**Calculated minimum direct gap and electron affinity of films that contain indium**

Calculations with HSE06 in VASP gave the minimum direct gap and electron affinity of 9 films that contain indium, which are collected in this table. The crystal structures had been relaxed with r2SCAN before these calculations.

| crystal | crystal structure | film | minimum direct gap (eV) | electron affinity (eV) |
|---|---|---|---|---|
| GaInP2(11-20) | P3m1 | 4.0 Å | 2.74 | 3.5 |
| InSb(110) | zinc blende | 11.5 Å | 1.19 | 3.7 |
| InAs(110) | zinc blende | 6.5 Å | 1.47 | 4.3 |
| InCdSbS(11-20) | R3m | 6.6 Å | 1.81 | 3.7 |
| GaInAs2(11-20) | R3m | 4.2 Å | 2.46 | 3.3 |
| Na3In2CoO6(010) | C2/m | 9.4 Å | 2.93 | 2.8 |
| ScInN2(110) | P4/mmm | 9.1 Å | 1.49 | 3.4 |
| Al2InSb3(100) | I-4m2 | 4.4 Å | 1.88 | 3.5 |
| AlIn2SbP2(010) | Imm2 | 10.7 Å | 1.30 | 3.9 |

Of the crystals in the table, InAs(110) had the largest electron affinity, at 4.3 eV, and Na3In2CoO6(010) the smallest, at 2.8 eV. Crystals with a larger minimum direct gap mostly had a smaller electron affinity.

One counterexample was InAs(110), whose minimum direct gap of 1.47 eV was larger than that of InSb(110), at 1.19 eV. Its electron affinity, 4.3 eV, was nevertheless larger than the 3.7 eV found for InSb(110). The minimum direct gap of InAs(110), 1.47 eV, was close to that of ScInN2(110), 1.49 eV. Their electron affinities differed clearly, however: 4.3 eV against 3.4 eV.